Nitrogen-doped crystals: maximum gap near the Fermi level, substitution energy and distance to the site's neighbours

Each row of the table belongs to one of 10 nitrogen-doped crystals and gives maximum gap near the Fermi level, substitution energy and distance to the site's neighbours, calculated with PBE+D3(BJ) in VASP.

```json
[
  {"crystal": "HgS", "crystal structure": "P3_221", "defect": "N-doped, cell of 24 atoms", "max. gap near the Fermi level (eV)": 0.5, "substitution energy (eV)": 3.66, "mean distance to neighbours (Å)": 2.1120},
  {"crystal": "HgO", "crystal structure": "Pnma", "defect": "N-doped, cell of 32 atoms", "max. gap near the Fermi level (eV)": 0.6, "substitution energy (eV)": 3.53, "mean distance to neighbours (Å)": 2.0699},
  {"crystal": "PtSn2S6", "crystal structure": "P-3m1", "defect": "N-doped, cell of 36 atoms", "max. gap near the Fermi level (eV)": 0.4, "substitution energy (eV)": 3.40, "mean distance to neighbours (Å)": 2.1382},
  {"crystal": "BiSbTe2S", "crystal structure": "R3m", "defect": "N-doped, cell of 35 atoms", "max. gap near the Fermi level (eV)": 0.2, "substitution energy (eV)": 3.03, "mean distance to neighbours (Å)": 2.7771},
  {"crystal": "SnS2", "crystal structure": "P6_3mc", "defect": "N-doped, cell of 24 atoms", "max. gap near the Fermi level (eV)": 0.4, "substitution energy (eV)": 2.95, "mean distance to neighbours (Å)": 2.2164},
  {"crystal": "GaInTeSe", "crystal structure": "R3m", "defect": "N-doped, +1% biaxial strain in the (0001) plane, cell of 28 atoms", "max. gap near the Fermi level (eV)": 0.5, "substitution energy (eV)": 2.48, "mean distance to neighbours (Å)": 1.9618},
  {"crystal": "HfS2", "crystal structure": "CdI2 type", "defect": "N-doped, +1.6% biaxial strain in the (0001) plane, cell of 27 atoms", "max. gap near the Fermi level (eV)": 1.1, "substitution energy (eV)": 1.60, "mean distance to neighbours (Å)": 2.0503},
  {"crystal": "TiSnS4", "crystal structure": "P-3m1", "defect": "N-doped, −0.8% biaxial strain in the (0001) plane, cell of 24 atoms", "max. gap near the Fermi level (eV)": 0.5, "substitution energy (eV)": 1.58, "mean distance to neighbours (Å)": 1.9381},
  {"crystal": "ZrHf2Se4S2", "crystal structure": "Cm", "defect": "N-doped, cell of 27 atoms", "max. gap near the Fermi level (eV)": 0.6, "substitution energy (eV)": 0.75, "mean distance to neighbours (Å)": 2.0484},
  {"crystal": "GeSiC2", "crystal structure": "P-6m2", "defect": "N-doped, cell of 36 atoms", "max. gap near the Fermi level (eV)": 1.2, "substitution energy (eV)": -0.01, "mean distance to neighbours (Å)": 1.8156}
]
```

At the top of the range, N-doped HgS reaches a substitution energy of 3.66 eV. At the bottom stands N-doped GeSiC2 with -0.01 eV. On the whole, the crystals with a larger distance to the site's neighbours are also those with a higher substitution energy, with some exceptions. Compare N-doped BiSbTe2S with N-doped HgS: N-doped BiSbTe2S has the larger distance to the site's neighbours, 2.7771 Å against 2.1120 Å, and still its substitution energy (3.03 eV) is lower than that of N-doped HgS (3.66 eV). For N-doped HgO and N-doped HfS2, similar values of distance to the site's neighbours, 2.0699 Å and 2.0503 Å, come with distinct values of substitution energy, 3.53 eV and 1.60 eV. Neutral defects only: the energies assume that atoms are exchanged with the pure elements.